I used UPET with PET-OMat-S to calculate the estimated Vickers hardness and longitudinal speed of sound for 16 crystals that contain gallium. The table gives the values I obtained. The mean atomic mass in the table is not a result of my calculations. It follows directly from the formula of each crystal.

```
crystal              estimated Vickers hardness (GPa)  mean atomic mass (u)  longitudinal speed of sound (km/s)
AlGa4As5 (I-4)                                      6                    68                                4.87
Al5Ga2InAs6P2 (Pm)                                  6                    56                                5.44
Ga5Sb2P3 (R3m)                                      5                    69                                4.67
AlGa10InSb8As4 (P1)                                 4                    88                                4.09
AlGa4As5 (R3m)                                      6                    68                                4.86
Al3Ga3Sb4As2 (Pmm2)                                 5                    77                                4.48
Ga2InAs2P (Imm2)                                    5                    73                                4.66
Ga3In3SbAs4P (Pm)                                   4                    84                                4.20
Al3Ga3Sb2As4 (Cm)                                   5                    69                                4.80
AlGa6P4N3 (R3m)                                     8                    44                                6.21
AlGa4P5 (I-4)                                       7                    46                                6.23
Ga2In3As3P2 (Imm2)                                  5                    77                                4.46
GaAlP2 (P-4m2)                                      7                    40                                6.72
GaIn3As4 (Amm2)                                     4                    89                                4.04
Ga8SbP7 (Cm)                                        7                    56                                5.44
AlGaInAs3 (Pm)                                      5                    73                                4.62
```

The longitudinal speed of sound and the mean atomic mass mostly move in opposite directions: when the longitudinal speed of sound is higher, the mean atomic mass is usually lower. An example that breaks the pattern is AlGa4P5 compared with AlGa6P4N3. Its longitudinal speed of sound (6.23 km/s) is higher than that of AlGa6P4N3 (6.21 km/s), and still its mean atomic mass (46 u) is higher than the 44 u of AlGa6P4N3. The 11 crystals that contain arsenic have a mean longitudinal speed of sound of 4.59 km/s, while the others have a mean of 5.85 km/s.